In the following table you will find 8 films with (11-20) faces together with their mean nearest-neighbour distance and surface energy. All of these numbers were calculated with MACE-MPA-0 in MACE 0.3.16.

| crystal | crystal structure | film | mean nearest-neighbour distance (Å) | surface energy (J/m²) |
|---|---|---|---|---|
| Al2GaAs3(11-20) | P3m1 | 8.0 Å | 2.45 | 0.622 |
| ScInN2(11-20) | R-3m | 8.1 Å | 2.19 | 1.669 |
| TaSiC2(11-20) | P6_3mc | 6.4 Å | 1.88 | 1.677 |
| BeGeAsP(11-20) | R3m | 5.7 Å | 2.23 | 0.633 |
| MoSiC2(11-20) | R3m | 7.8 Å | 1.89 | 2.026 |
| TiV2C2(11-20) | R-3m | 5.9 Å | 1.99 | 2.945 |
| ZnHgTeS(11-20) | R3m | 8.6 Å | 2.45 | 0.158 |
| GaInSb2(11-20) | R3m | 4.5 Å | 2.69 | 0.335 |

I find the largest mean nearest-neighbour distance for GaInSb2(11-20), 2.69 Å, and the smallest for TaSiC2(11-20), 1.88 Å. A larger mean nearest-neighbour distance usually goes with a lower surface energy here. The tendency does not hold for TiV2C2(11-20) and TaSiC2(11-20). The mean nearest-neighbour distance of TiV2C2(11-20) is 1.99 Å and that of TaSiC2(11-20) is 1.88 Å, but the surface energy of TiV2C2(11-20), 2.945 J/m², is higher than the 1.677 J/m² of TaSiC2(11-20).